Here are 6 crystals that contain carbon, and for each one we've got the effective hole mass, density and effective electron mass, computed with BLYP using VASP 6.6.1.

| crystal | hole mass (mₑ) | density (g/cm³) | electron mass (mₑ) |
|---|---|---|---|
| TiSiC2 (R3m) | 1.491 | 3.401 | 0.7 |
| TiSiC2 (P-4m2) | 1.285 | 3.394 | 0.5 |
| MgCN2 (R-3m) | 1.268 | 2.344 | 0.9 |
| ZrSiC2 (R3m) | 0.816 | 4.267 | 0.5 |
| GeSiC2 (R3m) | 0.418 | 4.390 | 0.3 |
| LiGaC (half-Heusler) | 0.245 | 4.560 | 0.3 |

The range of density runs from 2.344 g/cm³ for MgCN2 up to 4.560 g/cm³ for LiGaC. Effective electron mass and density mostly pull in opposite directions in this table. One exception is TiSiC2 (R3m) against TiSiC2 (P-4m2): TiSiC2 (R3m) has the larger effective electron mass (0.7 mₑ versus 0.5 mₑ), but its density is higher, 3.401 g/cm³ versus 3.394 g/cm³.